**Point defects in crystals that contain gallium: gap between filled and empty levels and maximum atomic spin moment**

The following table gives calculated values of gap between filled and empty levels and maximum atomic spin moment for 10 point defects in crystals that contain gallium. All values were obtained with mBJ in VASP. The geometries were not optimised in this step, having previously been relaxed with PBE.

```
crystal     crystal structure                                      defect  gap between filled and empty levels (eV)  max. spin moment of an atom (μB)
YScGaN3                  P3m1                  Ge-doped, cell of 24 atoms                                      0.13                              0.25
Na2LiGaAs2               Cmce                  Ge-doped, cell of 24 atoms                                      0.51                              0.30
AlGa5N6                  P31m                                     5.56% C                                      0.00                              0.31
Sc2GaInN4                Cmmm                Ga vacancy, cell of 31 atoms                                      0.00                              0.33
Al4GaAsP4                  Cm  Al vacancy (site 1 of 4), cell of 29 atoms                                      0.27                              0.33
Al5GaN6                    Cm                   C-doped, cell of 36 atoms                                      1.77                              0.34
Al3GaO6                    R3                                    16.7% Si                                      0.15                              0.53
AlGaO3                    R32                                     16.7% N                                      3.19                              0.59
ScAlGa2O6                  R3  Ga vacancy (site 1 of 2), cell of 39 atoms                                      1.72                              0.75
MnGa2S4                   I-4                                      25% Zn                                      0.00                              4.12
```

Of the crystals listed, MnGa2S4 with 25% Zn has the largest maximum atomic spin moment, at 4.12 μB, and Ge-doped YScGaN3 the smallest maximum atomic spin moment, at 0.25 μB. Comparing the maximum atomic spin moment with the gap between filled and empty levels across the table reveals no consistent pattern.